## The minimum direct gap, density and effective hole mass of crystals of space group Pm that contain sulfur

In this section we look at 9 crystals of space group Pm that contain sulfur, whose minimum direct gap, density and effective hole mass were calculated with r2SCAN+D3(BJ) in the unnamed code and are given in the table below.

\begin{tabular}{lrrr}
\hline
crystal & minimum direct gap (eV) & density (g/cm³) & hole mass (mₑ) \\
\hline
Al2Bi2Te3S3 & 0.783 & 5.903 & 0.474 \\
As3PS6 & 0.832 & 3.393 & 0.564 \\
Y2Bi2Te3S3 & 0.911 & 5.923 & 0.540 \\
GaIn3Se3S & 0.970 & 5.176 & 0.277 \\
PtSnSe2S2 & 1.367 & 6.678 & 0.547 \\
ZrHfSn2S8 & 1.585 & 4.609 & 0.794 \\
Mo2SeS3 & 1.657 & 5.482 & 0.774 \\
Au2C2SN2O & 2.209 & 5.833 & 0.922 \\
Th2SeS5 & 2.217 & 5.540 & 1.213 \\
\hline
\end{tabular}

Of the crystals in the table, PtSnSe2S2 has the highest density, 6.678 g/cm³, and As3PS6 the lowest, 3.393 g/cm³. In this table, the effective hole mass and the density show no clear relation to each other.